## Screening of crystals of the Cu3Au type: lattice parameter a and Poisson's ratio

The 13 crystals of the Cu3Au type considered here were each calculated with optB88-vdW, using VASP, and their lattice parameter a and Poisson's ratio are collected in the table.

| crystal | a (Å) | Poisson's ratio |
|---|---|---|
| CuAu3 | 4.05 | 0.41 |
| YPb3 | 4.88 | 0.41 |
| AlCo3 | 3.56 | 0.40 |
| YSn3 | 4.72 | 0.38 |
| Fe3As | 3.69 | 0.35 |
| FeCo3 | 3.53 | 0.32 |
| YIn3 | 4.64 | 0.31 |
| YGa3 | 4.28 | 0.28 |
| HfIr3 | 3.97 | 0.27 |
| FeIr3 | 3.83 | 0.26 |
| TaIr3 | 3.93 | 0.24 |
| NbIr3 | 3.94 | 0.24 |
| YAl3 | 4.27 | 0.19 |

For the crystals listed, lattice parameter a and Poisson's ratio appear to be unrelated, at least in any clear way. YGa3 and YAl3 have nearly the same lattice parameter a (4.28 Å and 4.27 Å), yet their Poisson's ratio values differ clearly, at 0.28 against 0.19.